Listed are 19 crystals of space group P4/mmm together with their formation energy and density of states near the Fermi level. The values were calculated in GPAW with PBE. The column giving the mean atomic mass follows from the formula and therefore carries no computational uncertainty.

| crystal | mean atomic mass (u) | formation energy (eV/atom) | DOS within 0.2 eV of the Fermi level (states/eV per atom) |
|---|---|---|---|
| SrFeC2N | 36.3 | 0.95 | 0.802 |
| NbSn2SbO6 | 54.8 | -1.42 | 0.223 |
| Mg2ZnPd | 55.1 | -0.43 | 0.310 |
| Mn2CoNi | 56.9 | -0.02 | 0.779 |
| HfAlC2 | 57.4 | -0.07 | 0.602 |
| Mn6ZnGe | 58.5 | 0.10 | 1.216 |
| MgCuAsBr | 60.7 | -0.28 | 0.607 |
| CaMgSn2 | 75.5 | -0.40 | 0.432 |
| Fe5Pt | 79.1 | -0.04 | 0.908 |
| YPbPS | 89.8 | -1.06 | 0.057 |
| ScHfRu2 | 106.4 | -0.68 | 0.461 |
| ZnSnTe2 | 109.8 | 0.10 | 0.595 |
| TiTaAg2 | 111.1 | 0.21 | 0.931 |
| HfNb3 | 114.3 | 0.04 | 1.500 |
| TiNbAl2Pt4 | 121.9 | -0.78 | 0.857 |
| CuW | 123.7 | 0.37 | 0.805 |
| In4AgPt | 127.0 | -0.10 | 0.397 |
| NiHg | 129.6 | 0.20 | 0.648 |
| Hg2Sn2Te3Se | 137.5 | -0.18 | 0.385 |

Crystals with a higher density of states near the Fermi level tend, on the whole, to have a higher formation energy as well. One departure from this pattern concerns TiNbAl2Pt4 and ZnSnTe2. The density of states near the Fermi level of TiNbAl2Pt4 is higher (0.857 states/eV per atom against 0.595 states/eV per atom), while its formation energy is lower (-0.78 eV/atom against 0.10 eV/atom). The same departure is seen for HfNb3 relative to SrFeC2N: with 1.500 states/eV per atom against 0.802 states/eV per atom, HfNb3 has the higher density of states near the Fermi level, and yet its formation energy (0.04 eV/atom) is lower than that of SrFeC2N (0.95 eV/atom). A mean formation energy of -0.72 eV/atom is found for the 3 entries that contain niobium, compared with -0.08 eV/atom for the rest of the table.